# Results for crystals of space group R-3m that contain iridium: density and volume per atom

For 7 crystals of space group R-3m that contain iridium, density and volume per atom were calculated with PET-MAD-S 1.6 in UPET and are given in the table. Mean atomic masses were taken from the formulas and were not a result of the calculations. Some of the crystals considered exist only on paper, and calculations of this kind do not show which of them can be made.

| crystal | mean atomic mass (u) | density (g/cm³) | volume per atom (Å³) |
|---|---|---|---|
| Lu4Zn2CuIr | 135.80 | 11.58 | 19.5 |
| LaIr3 | 178.89 | 15.91 | 18.7 |
| Sc4Zn2CuIr | 70.79 | 6.70 | 17.5 |
| NiPt2IrSi2 | 116.21 | 12.95 | 14.9 |
| AlIr | 109.60 | 12.82 | 14.2 |
| Al2PtIr | 110.32 | 13.09 | 14.0 |
| Ni3IrSi8 | 49.41 | 6.06 | 13.5 |

On the whole, a larger volume per atom went with a higher mean atomic mass in this table. The comparison of Sc4Zn2CuIr with Al2PtIr ran the other way. With 17.5 Å³ against 14.0 Å³, Sc4Zn2CuIr had the larger volume per atom, yet its mean atomic mass of 70.79 u was lower than the 110.32 u of Al2PtIr. At the top of the range in volume per atom stood Lu4Zn2CuIr with 19.5 Å³, and at the bottom Ni3IrSi8 with 13.5 Å³.